**Maximum zone-centre phonon frequency without LO shift and volume per atom of crystals that contain silicon, calculated values**

Here are the calculated maximum zone-centre phonon frequency without LO shift and volume per atom for 10 crystals that contain silicon, obtained with r2SCAN in VASP. The mean atomic mass column comes from the formula, not from the calculations.

| crystal | structure | max. phonon at Γ, no LO shift (cm⁻¹) | mean atomic mass (u) | volume per atom (Å³) |
|---|---|---|---|---|
| SiSn | Pmma | 405.3 | 73 | 27.049 |
| Si2GeSn | R3m | 390.2 | 62 | 24.187 |
| MnAgSi | half-Heusler | 234.2 | 64 | 18.040 |
| ZrMoSi | Pnma | 400.6 | 72 | 16.873 |
| PtIrSi | half-Heusler | 367.4 | 138 | 14.977 |
| SiSnC2 | P6_3mc | 894.5 | 43 | 13.172 |
| ZrTaCo4Si4 | Cmmm | 549.8 | 62 | 12.851 |
| Si5SnC6 | P31m | 875.6 | 28 | 11.136 |
| TiSi3C4 | Amm2 | 827.7 | 23 | 11.028 |
| Si2SnPbO8 | Cmmm | 825.4 | 43 | 10.301 |

Of the crystals in the table, SiSn has the largest volume per atom, 27.049 Å³, and Si2SnPbO8 the smallest volume per atom, 10.301 Å³. On the whole, the mean atomic mass is higher where the volume per atom is larger. Compare Si2GeSn with PtIrSi: volume per atom 24.187 Å³ against 14.977 Å³, mean atomic mass 62 u against 138 u. The volume per atom of Si2GeSn is larger, and still its mean atomic mass is lower. The 3 crystals that contain carbon have a mean volume per atom of 11.779 Å³. For the others the mean is 17.754 Å³.